So what we're looking at is gap between filled and empty levels and maximum atomic spin moment for 17 point defects in crystals that contain selenium, all calculated with HSE06 in VASP 6.6.1. Before these calculations, the crystal structures had already been relaxed with rev-vdW-DF2.

| crystal | crystal structure | defect | gap between filled and empty levels (eV) | max. spin moment of an atom (μB) |
|---|---|---|---|---|
| WMoTe2Se2 | P3m1 | Mo-on-Te antisite (next to 3 W), cell of 24 atoms | 0.448 | 1.669 |
| PbSe | rock salt | Pb vacancy, cell of 31 atoms | 0.000 | 0.083 |
| WMoSe4 | P-6m2 | Mo-on-Se antisite (next to 3 W), cell of 24 atoms | 0.745 | 1.916 |
| Ge4Se3S | Pm | 12.5% Al | 0.342 | 0.178 |
| WMoSe3S | P3m1 | W-on-Se antisite (site 2 of 3), cell of 24 atoms | 0.322 | 1.455 |
| ZrSe2 | CdI2 type | Au-doped, cell of 27 atoms | 0.276 | 0.191 |
| WMoSe2S2 | P-6m2 | Mo-on-Se antisite, cell of 24 atoms | 0.776 | 2.048 |
| WMo3Se8 | Pmm2 | Mo-on-Se antisite (site 1 of 4), cell of 24 atoms | 0.885 | 2.146 |
| GeSb2Se4 | – | Ge-on-Sb antisite (site 2 of 2), sheet, cell of 28 atoms | 0.000 | 0.133 |
| Mo2TeSe3 | P3m1 | Mo-on-Se antisite (site 1 of 3), cell of 24 atoms | 0.742 | 2.039 |
| PdPtSe4 | P2_1/c | I-doped, cell of 24 atoms | 0.563 | 0.387 |
| W3MoSe4S4 | Pmm2 | W-on-S antisite (next to 1 Mo and 2 W), cell of 24 atoms | 0.706 | 1.811 |
| MoTeSe | P-6m2 | Mo-on-Se antisite, cell of 24 atoms | 0.632 | 2.120 |
| TaMo3Se3S5 | P3m1 | 11.1% In | 0.000 | 0.338 |
| WMoTe3Se | P3m1 | Li interstitial, cell of 25 atoms | 0.000 | 0.462 |
| MoSeS | P6_3mc | Mo-on-S antisite, cell of 24 atoms | 0.842 | 2.120 |
| W2SeS3 | P3m1 | W-on-S antisite (site 1 of 3), cell of 24 atoms | 0.618 | 1.817 |

If you sort by gap between filled and empty levels, you'll see that the maximum atomic spin moment mostly goes up along with it, so a larger gap between filled and empty levels tends to come with a larger maximum atomic spin moment. Against the trend, Ge4Se3S with 12.5% Al has a larger gap between filled and empty levels than the Li interstitial in WMoTe3Se, 0.342 eV against 0.000 eV, and a maximum atomic spin moment that is smaller, 0.178 μB against 0.462 μB. Another case of the same kind is the Mo-on-Se antisite in WMoSe4 next to the Mo-on-Se antisite in MoTeSe. Here the Mo-on-Se antisite in WMoSe4 sits at 0.745 eV in gap between filled and empty levels and the Mo-on-Se antisite in MoTeSe at 0.632 eV, so the Mo-on-Se antisite in WMoSe4 is the one whose gap between filled and empty levels is larger. Even so, the Mo-on-Se antisite in WMoSe4 has a maximum atomic spin moment of 1.916 μB, which is smaller than the 2.120 μB of the Mo-on-Se antisite in MoTeSe.